# Density of states near the Fermi level and work function of films with (010) faces

The table below lists the density of states near the Fermi level and work function of 7 films with (010) faces, all calculated with PBEsol in GPAW with local orbitals. All calculations start from crystal structures relaxed with r2SCAN.

```
crystal          crystal structure    film  DOS within 0.2 eV of the Fermi level (states/eV per atom)  work function (eV)
TaNb3O8(010)                  Cmmm   7.0 Å                                                        0.6               4.153
TiPtGe2(010)                Pmc2_1  12.9 Å                                                        0.7               4.933
MoSiGe(010)                   Fdd2  11.0 Å                                                        0.6               4.456
TiGe2(010)                    Fddd   8.5 Å                                                        0.5               4.500
W2MoSi4Ge2(010)               C2/m   9.1 Å                                                        0.5               4.491
WMoSi3Ge(010)                 Amm2   9.1 Å                                                        0.5               4.396
MoAsP(010)                  Cmc2_1  22.9 Å                                                        0.3               4.772
```

Looking down the work function column, the largest value belongs to TiPtGe2(010) (4.933 eV) and the smallest to TaNb3O8(010) (4.153 eV). The density of states near the Fermi level does not follow the work function in any obvious way across this set of crystals.